# Films that contain hafnium compared by density of states near the Fermi level and mean nearest-neighbour distance

Each row of the table is one of 10 films that contain hafnium, and the columns give the density of states near the Fermi level and mean nearest-neighbour distance. These values were obtained by calculation with r2SCAN in the unnamed code.

<table>
<tr><th>crystal</th><th>crystal structure</th><th>film</th><th>DOS within 0.2 eV of the Fermi level (states/eV per atom)</th><th>mean nearest-neighbour distance (Å)</th></tr>
<tr><td>LiHf2Cd(110)</td><td>–</td><td>9 Å, Li at the surface</td><td>0.94</td><td>2.9224</td></tr>
<tr><td>Hf4Nb2Si3(100)</td><td>–</td><td>10 Å, Nb at the surface</td><td>0.87</td><td>2.6668</td></tr>
<tr><td>HfTiSi2(010)</td><td>–</td><td>8 Å, Hf at the surface</td><td>0.60</td><td>2.6387</td></tr>
<tr><td>ZrHf2TiSi4(100)</td><td>–</td><td>11 Å, Ti at the surface</td><td>0.51</td><td>2.5880</td></tr>
<tr><td>Hf2Ti2PtSi6Ge(100)</td><td>–</td><td>9 Å, Pt at the surface</td><td>0.50</td><td>2.5408</td></tr>
<tr><td>HfTiMo2Si4(100)</td><td>C2/m</td><td>6.3 Å</td><td>0.60</td><td>2.4427</td></tr>
<tr><td>ZrHfN(100)</td><td>Cmmm</td><td>15.0 Å</td><td>0.56</td><td>2.2224</td></tr>
<tr><td>HfWN2(11-20)</td><td>P-6m2</td><td>4.4 Å</td><td>0.78</td><td>2.0906</td></tr>
<tr><td>HfTi5N6(100)</td><td>C2/m</td><td>12.9 Å</td><td>0.43</td><td>2.0870</td></tr>
<tr><td>HfB2(11-20)</td><td>P6/mmm</td><td>6.3 Å</td><td>0.34</td><td>1.9954</td></tr>
</table>

There is a tendency here, though not a strict law. A higher density of states near the Fermi level generally goes with a larger mean nearest-neighbour distance. The trend breaks for HfWN2(11-20) and ZrHf2TiSi4(100): HfWN2(11-20) has a higher density of states near the Fermi level (0.78 states/eV per atom, against 0.51 states/eV per atom for ZrHf2TiSi4(100)), but the mean nearest-neighbour distance of HfWN2(11-20) is smaller, at 2.0906 Å against 2.5880 Å. ZrHfN(100) and Hf2Ti2PtSi6Ge(100) break the trend as well: ZrHfN(100) has the higher density of states near the Fermi level (0.56 states/eV per atom against 0.50 states/eV per atom), yet its mean nearest-neighbour distance of 2.2224 Å is smaller than the 2.5408 Å of Hf2Ti2PtSi6Ge(100). For density of states near the Fermi level, the table runs from 0.34 states/eV per atom for HfB2(11-20) up to 0.94 states/eV per atom for LiHf2Cd(110). Averaged over the 5 crystals that contain titanium, the density of states near the Fermi level is 0.53 states/eV per atom, compared with 0.70 states/eV per atom for the remaining crystals.